**Table of change in volume per atom and distance to the site's neighbours for point defects in crystals that contain arsenic**

I ran MACE-MPA-0+D3(BJ) calculations in MACE 0.3.16 on 17 point defects in crystals that contain arsenic to get their change in volume per atom and distance to the site's neighbours. The table gives the results.

```json
[
  {"crystal": "B3AsP2", "crystal structure": "Pmm2", "defect": "Ge-doped, cell of 24 atoms", "change in volume (%)": 5.0, "mean distance to neighbours (Å)": 2.2529},
  {"crystal": "Al2AsP", "crystal structure": "Cm", "defect": "16.7% Sn", "change in volume (%)": 2.0, "mean distance to neighbours (Å)": 2.6092},
  {"crystal": "B3SbAs2", "crystal structure": "P3m1", "defect": "Sn-doped, cell of 24 atoms", "change in volume (%)": 1.8, "mean distance to neighbours (Å)": 2.2251},
  {"crystal": "CdGeAs2", "crystal structure": "I-42d", "defect": "In-doped, cell of 32 atoms", "change in volume (%)": 1.7, "mean distance to neighbours (Å)": 2.6101},
  {"crystal": "In3AsP2", "crystal structure": "P3m1", "defect": "12.5% Se", "change in volume (%)": 0.8, "mean distance to neighbours (Å)": 2.7465},
  {"crystal": "GaAs", "crystal structure": "wurtzite", "defect": "Au-doped, cell of 36 atoms", "change in volume (%)": 0.5, "mean distance to neighbours (Å)": 2.4891},
  {"crystal": "Ga2AsP", "crystal structure": "R3m", "defect": "25% S", "change in volume (%)": 0.2, "mean distance to neighbours (Å)": 2.4707},
  {"crystal": "AlGa5As4P2", "crystal structure": "Pm", "defect": "12.5% Ge", "change in volume (%)": 0.2, "mean distance to neighbours (Å)": 2.4140},
  {"crystal": "Ga3AsP2", "crystal structure": "Cmc2_1", "defect": "8.33% Zn", "change in volume (%)": 0.2, "mean distance to neighbours (Å)": 2.3953},
  {"crystal": "Nb2AsP", "crystal structure": "Pc", "defect": "Ta-doped, cell of 32 atoms", "change in volume (%)": 0.0, "mean distance to neighbours (Å)": 2.5484},
  {"crystal": "GaInAsP", "crystal structure": "P3m1", "defect": "Se-doped, cell of 32 atoms", "change in volume (%)": -0.1, "mean distance to neighbours (Å)": 2.6519},
  {"crystal": "TaAs2", "crystal structure": "C2/m", "defect": "16.7% Nb", "change in volume (%)": -0.2, "mean distance to neighbours (Å)": 2.8331},
  {"crystal": "AlGa3As3P", "crystal structure": "Cm", "defect": "16.7% Ge", "change in volume (%)": -0.6, "mean distance to neighbours (Å)": 2.4575},
  {"crystal": "Al3AsPN", "crystal structure": "P3m1", "defect": "25% Ge", "change in volume (%)": -0.6, "mean distance to neighbours (Å)": 2.4440},
  {"crystal": "Ga3InSb2As2", "crystal structure": "P3m1", "defect": "Be-doped, +1.6% biaxial strain in the (0001) plane, cell of 32 atoms", "change in volume (%)": -0.7, "mean distance to neighbours (Å)": 2.4794},
  {"crystal": "CoAsS", "crystal structure": "P2_13", "defect": "25% P", "change in volume (%)": -0.8, "mean distance to neighbours (Å)": 2.2590},
  {"crystal": "InAs", "crystal structure": "zinc blende", "defect": "3.7% B", "change in volume (%)": -2.2, "mean distance to neighbours (Å)": 2.2153}
]
```

TaAs2 with 16.7% Nb has the largest distance to the site's neighbours in the table, 2.8331 Å, and InAs with 3.7% B the smallest, 2.2153 Å. As far as I can tell, the change in volume per atom and the distance to the site's neighbours vary independently in this table.